The following table contains the formation energy, band gap on the k-point mesh and volume per atom of 7 crystals that contain bismuth. None of the values are measured. They were obtained from calculations with PBE+U in VASP. Zero stands for any gap under 0.1 eV. While the other quantities were calculated, the mean atomic mass is obtained simply from the formula.

```
crystal	mean atomic mass (u)	formation energy (eV/atom)	gap on the k-point mesh (eV)	volume per atom (Å³)
MnBi4O8 (P6_3mc)	78	-1.52	0.0	16.98
SmV2BiO8 (I-4m2)	49	-2.67	3.1	14.70
Sr5V2BiO10 (Cm)	50	-2.83	0.8	15.08
NiWBiO6 (C2/m)	61	-1.64	0.0	13.00
Gd4ZrNiBi9 (P2/c)	177	-0.41	0.0	29.07
V4BiO10 (C2/m)	38	-2.27	0.7	12.76
EuNi2Bi2 (P4/nmm)	137	-0.30	0.0	22.84
```

- As a rule, though not without exceptions, the crystals whose band gap on the k-point mesh is larger are those whose formation energy is lower.
- A case that does not fit is that of SmV2BiO8 and Sr5V2BiO10. The band gap on the k-point mesh is 3.1 eV for SmV2BiO8 and 0.8 eV for Sr5V2BiO10, and the formation energy is -2.67 eV/atom and -2.83 eV/atom, so the crystal with the larger band gap on the k-point mesh here has the higher formation energy.
- Of all the entries, Sr5V2BiO10 shows the lowest formation energy and EuNi2Bi2 the highest, with values of -2.83 eV/atom and -0.30 eV/atom respectively.
- The mean formation energy is -2.59 eV/atom among the 3 crystals that contain vanadium and -0.97 eV/atom among those that do not.